## Table of density, bulk modulus and elastic constant C11 for crystals of three elements

Density, bulk modulus and elastic constant C11 of 18 crystals of three elements, from PET-OMat-S calculations in UPET 0.3.1. The mean atomic mass is not a calculated result. It follows from the formula.

```
crystal,structure,density (g/cm³),bulk modulus (GPa),C11 (GPa),mean atomic mass (u)
K6SeS2,I4/mmm,1.9,16.51,26.5,42
Al2Ni3P,R-3m,6.0,160.20,233.7,44
VFeP,half-Heusler,6.0,205.39,357.4,46
Y2Sc2Si3,P-6m2,3.3,60.72,101.4,50
AlNiCu2,F-43m,7.4,150.19,151.9,53
Al2CuAg,P4/mmm,6.2,92.33,154.4,56
AlMo3C2,P6_3/mmc,7.6,210.12,325.6,56
Zr2PN,R-3m,6.2,176.74,296.8,57
GaIn2N3,P3m1,6.5,129.89,226.4,57
Co2Ni2Ru,R-3m,9.6,192.16,371.9,67
Hf2TiC3,P-3m1,10.4,231.94,448.7,73
MnNi2Sb,Heusler,8.8,130.08,133.8,74
GeSn2C,P-4m2,5.9,65.75,104.0,81
TiV3Mo8,P-4m2,8.2,193.99,265.3,81
TiCuAg2,P3m1,8.4,99.58,130.5,82
LaGa3Rh,I4mm,7.4,77.85,110.3,90
Cs5AgSe3,P-62m,3.9,10.88,20.4,112
CsPbI3,cubic perovskite,4.6,15.06,35.0,144
```

Hf2TiC3 has the highest bulk modulus (231.94 GPa), and Cs5AgSe3 has the lowest bulk modulus (10.88 GPa). On the whole, the higher the bulk modulus, the higher the elastic constant C11. An exception is AlNiCu2: its bulk modulus is higher than that of GaIn2N3 (150.19 GPa against 129.89 GPa), yet its elastic constant C11 is lower (151.9 GPa against 226.4 GPa). Likewise, AlMo3C2 has a higher bulk modulus than Co2Ni2Ru (210.12 GPa against 192.16 GPa) but a lower elastic constant C11 (325.6 GPa against 371.9 GPa). 3 crystals contain phosphorus. Their mean bulk modulus is 180.78 GPa, that of the others 111.80 GPa.